For 15 point defects in crystals that contain cobalt I calculated the maximum atomic spin moment, distance to the site's neighbours and change in volume per atom with PBEsol, using Quantum ESPRESSO, and the following table sets out the results.

| crystal | crystal structure | defect | max. spin moment of an atom (μB) | mean distance to neighbours (Å) | change in volume (%) |
|---|---|---|---|---|---|
| ZrCo2 | cubic Laves | Ni-doped, cell of 24 atoms | 0.18 | 2.415 | 0.13 |
| Li2NbCo3O8 | P6_3mc | Sn-doped, cell of 28 atoms | 0.28 | 2.063 | 4.76 |
| BeCo | CsCl type | As-doped, cell of 32 atoms | 0.30 | 2.283 | 2.41 |
| CoNiSi | half-Heusler | Mn-doped, cell of 24 atoms | 1.16 | 2.276 | -0.36 |
| YCo5 | P6/mmm | 10% Ni | 1.55 | 2.396 | -0.05 |
| CoNiCu | P3m1 | 11.1% Li | 1.69 | 2.487 | -0.21 |
| NaCoF4 | Cmmm | 25% O | 1.77 | 1.608 | -2.79 |
| Co5Pd | P4/mmm | 20% Cu | 1.79 | 2.523 | 1.37 |
| FeCo5 | P-6m2 | 20% Al | 2.33 | 2.499 | 4.13 |
| MnBe2Co | Heusler | Ru-doped, cell of 32 atoms | 2.54 | 2.332 | 1.96 |
| FeCo2Ni | P4/mmm | 12.5% Zn | 2.63 | 2.489 | 0.34 |
| Fe2Co3Ni3 | P-4m2 | 16.7% Li | 2.71 | 2.473 | 0.06 |
| FeCo | CsCl type | Al-doped, cell of 32 atoms | 2.72 | 2.477 | 0.43 |
| MnFeCo3Ni3 | P4mm | 16.7% Pd | 2.80 | 2.522 | 3.38 |
| Al2CoCu | P4/mmm | 25% Mn | 3.04 | 2.658 | -0.37 |

At one end of the range in maximum atomic spin moment stands Al2CoCu with 25% Mn with 3.04 μB, at the other Ni-doped ZrCo2 with 0.18 μB. On the whole, crystals with a larger maximum atomic spin moment also have a larger distance to the site's neighbours, though the rule is not strict. Not every pair fits. For NaCoF4 with 25% O and Ni-doped ZrCo2 the maximum atomic spin moment is 1.77 μB and 0.18 μB, the distance to the site's neighbours 1.608 Å and 2.415 Å, so NaCoF4 with 25% O has the smaller distance to the site's neighbours in spite of its larger maximum atomic spin moment. NaCoF4 with 25% O and Co5Pd with 20% Cu have nearly the same maximum atomic spin moment (1.77 μB and 1.79 μB), but their distance to the site's neighbours differs clearly: 1.608 Å against 2.523 Å. The 5 crystals that contain iron have a mean maximum atomic spin moment of 2.64 μB, the others one of 1.43 μB.